### Crystals that contain zinc: shear modulus, Debye temperature and density

This screening covers 10 crystals that contain zinc. For each crystal, the shear modulus, Debye temperature and density were computed at the MACE-MPA-0 level using MACE.

| crystal | structure | shear modulus (GPa) | elastic Debye temperature (K) | density (g/cm³) |
|---|---|---|---|---|
| ZnFe2Co4Si | P4/mmm | 88 | 489.5 | 8.02 |
| MgZn5O6 | Cm | 41 | 414.3 | 5.00 |
| Mg2Zn2CdCuO6 | Cm | 32 | 368.0 | 4.83 |
| MgZn4Cd3O8 | P3m1 | 29 | 319.8 | 5.57 |
| ZnSe | wurtzite | 26 | 262.5 | 5.03 |
| Zn2CdSe2S | P1 | 22 | 241.4 | 4.89 |
| Mg2ZnCdSeS3 | Amm2 | 20 | 275.1 | 3.46 |
| ZnSn4Te5 | I4/mmm | 19 | 182.3 | 6.28 |
| Mg2ZnHgTe2S2 | Fmm2 | 16 | 203.1 | 4.60 |
| ZnCdHgTe3 | Cm | 15 | 160.3 | 6.13 |

Of all crystals listed, ZnFe2Co4Si has the highest Debye temperature (489.5 K). ZnCdHgTe3 has the lowest Debye temperature (160.3 K). Sorting by Debye temperature roughly sorts the crystals by shear modulus as well. Where the Debye temperature is higher, the shear modulus is usually higher. Mg2ZnCdSeS3 and ZnSe run against this trend. Mg2ZnCdSeS3 has the higher Debye temperature (275.1 K against 262.5 K). Yet its shear modulus is lower, at 20 GPa against 26 GPa. 3 crystals in the table contain tellurium. Their mean Debye temperature is 181.9 K. The remaining crystals average 338.7 K.